Point defects in crystals that contain molybdenum compared by distance to the site's neighbours, density of states near the Fermi level and change in volume per atom

For 12 point defects in crystals that contain molybdenum, the table gives the distance to the site's neighbours, density of states near the Fermi level and change in volume per atom that PBEsol calculations in the unnamed code yield.

```
crystal   crystal structure                                                               defect  mean distance to neighbours (Å)  DOS within 0.4 eV of the Fermi level (states/eV per atom)  change in volume (%)
WMoSi4                 Imma                                           Ge-doped, cell of 36 atoms                            2.637                                                      0.128                   0.5
Ti3MoSi4               Pmmm  Fe-doped, −1.5% biaxial strain in the (010) plane, cell of 32 atoms                            2.668                                                      0.654                  -1.5
Mo2C                  P-31m                                           Mn-doped, cell of 27 atoms                            2.003                                                      0.655                  -1.0
WMo3C4                 Imm2                                           Nb-doped, cell of 32 atoms                            2.220                                                      0.238                   0.6
WMoN2                  P3m1                                            P-doped, cell of 36 atoms                            2.416                                                      0.647                   2.0
MoN                 WC type                                            B-doped, cell of 36 atoms                            2.190                                                      0.504                   0.4
TaWMo2N4              P-6m2                                           Mn-doped, cell of 32 atoms                            2.218                                                      0.343                  -0.4
HfVMo2                 P2/m                                                             12.5% Ta                            2.949                                                      1.018                   0.9
TaMo                   Cmmm                                           Sc-doped, cell of 32 atoms                            2.800                                                      0.774                   0.3
WMo3N4                   Cm                                           Zr-doped, cell of 32 atoms                            2.226                                                      0.419                   1.1
Al5Mo                P6_322                                                               25% Mn                            2.730                                                      0.234                  -1.6
Ta2Mo2CN              I-4m2                                           Ti-doped, cell of 30 atoms                            2.113                                                      0.508                   0.3
```

The smallest change in volume per atom belongs to Al5Mo with 25% Mn (-1.6 %), the largest change in volume per atom to P-doped WMoN2 (2.0 %). The data give no clear link between the change in volume per atom and the distance to the site's neighbours.